## The elastic constant C11, elastic constant C13, elastic constant C33 and refractive index of crystals that contain oxygen

Using PBE in Quantum ESPRESSO 7.5, the elastic constant C11, elastic constant C13, elastic constant C33 and refractive index were calculated for 9 crystals that contain oxygen, and these values make up the table below.

```
crystal            C11 (GPa)  C13 (GPa)  C33 (GPa)  long-wavelength refractive index
TiO2 (rutile)         259.60      149.8     474.94                               2.8
ZrO2 (P4_2/mnm)       240.63      138.8     436.57                               2.3
NaAlO2 (R-3m)         314.93       42.3     259.90                               1.7
LiAlO2 (R-3m)         397.49       28.5     252.74                               1.8
AlInO3 (R3c)          351.98       81.2     243.82                               2.1
ScInO3 (P6_3/mmc)     247.80       84.3     236.76                               2.2
NaLuO2 (I4_1/amd)     241.62       63.4     128.02                               1.9
SnO2 (P3_121)          19.87       10.1      42.53                               1.9
LaIO (P4/nmm)          86.61        2.1       3.55                               2.1
```

The elastic constant C13 and the refractive index appear to be linked, since a higher elastic constant C13 generally comes with a higher refractive index in this set. When NaAlO2 and LaIO are compared, the tendency is reversed: NaAlO2 has the higher elastic constant C13, 42.3 GPa against 2.1 GPa, yet its refractive index is lower, 1.7 against 2.1.